Crystals that contain platinum and their calculated minimum optical phonon frequency and maximum zone-centre phonon frequency without LO shift

Listed in this table are 12 crystals that contain platinum, together with their minimum optical phonon frequency and maximum zone-centre phonon frequency without LO shift. All values were calculated with PET-OMat-S using UPET 0.3.1.

<table>
<tr><th>crystal</th><th>structure</th><th>min. optical phonon at Γ (cm⁻¹)</th><th>max. phonon at Γ, no LO shift (cm⁻¹)</th></tr>
<tr><td>MnFe2Ni8Pt</td><td>P4mm</td><td>96.1</td><td>276.1</td></tr>
<tr><td>Ti2TaPt3Rh6</td><td>Pmm2</td><td>81.6</td><td>252.2</td></tr>
<tr><td>Mn2Zn4FePt</td><td>Pmmm</td><td>72.5</td><td>241.1</td></tr>
<tr><td>NiCu2Pt</td><td>P4/mmm</td><td>131.8</td><td>237.3</td></tr>
<tr><td>Al4Ni3Pt</td><td>Pm</td><td>101.6</td><td>376.1</td></tr>
<tr><td>CoNiPdPt</td><td>Pmmm</td><td>114.2</td><td>227.0</td></tr>
<tr><td>GaCuPt</td><td>half-Heusler</td><td>109.2</td><td>219.9</td></tr>
<tr><td>Ni2PtRuSi4</td><td>Pm</td><td>108.3</td><td>423.9</td></tr>
<tr><td>PdPtGe2</td><td>P2_1/m</td><td>60.2</td><td>232.4</td></tr>
<tr><td>FePd6Pt</td><td>Cmcm</td><td>60.9</td><td>210.9</td></tr>
<tr><td>Fe6CoPt</td><td>R-3m</td><td>113.5</td><td>259.6</td></tr>
<tr><td>CaZrPt6B</td><td>P4mm</td><td>56.8</td><td>598.4</td></tr>
</table>

Of the crystals in the table, NiCu2Pt has the highest minimum optical phonon frequency, at 131.8 cm⁻¹, and CaZrPt6B the lowest, at 56.8 cm⁻¹. The values of the minimum optical phonon frequency and those of the maximum zone-centre phonon frequency without LO shift vary independently of one another, as far as this table shows.

Although the minimum optical phonon frequency of GaCuPt (109.2 cm⁻¹) is close to that of Ni2PtRuSi4 (108.3 cm⁻¹), their maximum zone-centre phonon frequencies without LO shift differ markedly: 219.9 cm⁻¹ against 423.9 cm⁻¹. A mean minimum optical phonon frequency of 110.4 cm⁻¹ is found for the 5 crystals that contain nickel, and one of 79.2 cm⁻¹ for all other crystals in the table.